Calculated volume per atom, density and formation energy of crystals that contain arsenic

We calculated the volume per atom, density and formation energy of 12 crystals that contain arsenic with PET-MAD-S 1.6+D3(BJ), using UPET 0.3.1, and list them in the following table. The mean atomic mass is taken from the formulas. It is not an output of the calculations.

```
crystal        structure  volume per atom (Å³)  density (g/cm³)  formation energy (eV/atom)  mean atomic mass (u)
Al2AsPSe4S4           P2                  26.3             3.17                       −0.56                 50.33
Al5In3As2P6           C2                  22.6             3.74                       −0.55                 50.94
Al2GaAs2P             Cm                  21.7             3.88                       −0.58                 50.75
MgZnAsF            P-6m2                  18.3             4.16                       −1.42                 45.90
Sn2AsP               R3m                  31.5             4.53                       −0.01                 85.83
Al3Ga3Sb3As2P       P31m                  25.0             4.63                       −0.35                 69.68
AlGa3In2As3P3         P1                  22.9             4.74                       −0.45                 65.29
AlGaSbAs             R3m                  25.4             4.79                       −0.36                 73.35
Al2Ga2InAs5           Cm                  23.5             4.82                       −0.48                 68.28
As2SeSI2          Pmn2_1                  28.3             5.04                       −0.32                 85.78
In2AsP               R3m                  26.6             5.23                       −0.36                 83.88
BiSbAs2Te5Se          Cm                  30.6             6.51                       −0.09                119.76
```

In most cases, the larger the volume per atom, the higher the formation energy. Compared with AlGa3In2As3P3, Al2AsPSe4S4 has a larger volume per atom (26.3 Å³ versus 22.9 Å³) and yet a lower formation energy (−0.56 eV/atom versus −0.45 eV/atom). Averaged over the 3 crystals that contain selenium, the volume per atom is 28.4 Å³, against 24.2 Å³ for the rest.